For 10 crystals with the fluorite structure I computed the lattice parameter a and density with PBEsol in VASP 6.6.1, and the results are collected in the table below. The mean atomic mass is included for reference and follows from the formula, not from any calculation.

| crystal | a (Å) | mean atomic mass (u) | density (g/cm³) |
|---|---|---|---|
| TiTe2 | 6.76 | 101.02 | 6.51 |
| MgI2 | 7.41 | 92.70 | 4.53 |
| SnS2 | 6.39 | 60.94 | 4.66 |
| BaF2 | 6.18 | 58.44 | 4.94 |
| SiGe2 | 6.13 | 57.78 | 4.99 |
| TcP2 | 5.66 | 52.98 | 5.83 |
| RhO2 | 4.85 | 44.97 | 7.88 |
| TiB2 | 5.05 | 23.16 | 3.59 |
| MgH2 | 4.72 | 8.77 | 1.67 |
| BeH2 | 3.92 | 3.68 | 1.21 |

Of all the entries, MgI2 shows the largest lattice parameter a (7.41 Å) and BeH2 the smallest (3.92 Å). Crystals with a larger lattice parameter a tend to have a higher mean atomic mass as well, though the trend is not strict. The trend breaks for MgI2 relative to TiTe2, where a larger lattice parameter a (7.41 Å rather than 6.76 Å) comes with a mean atomic mass that is lower, namely 92.70 u rather than 101.02 u.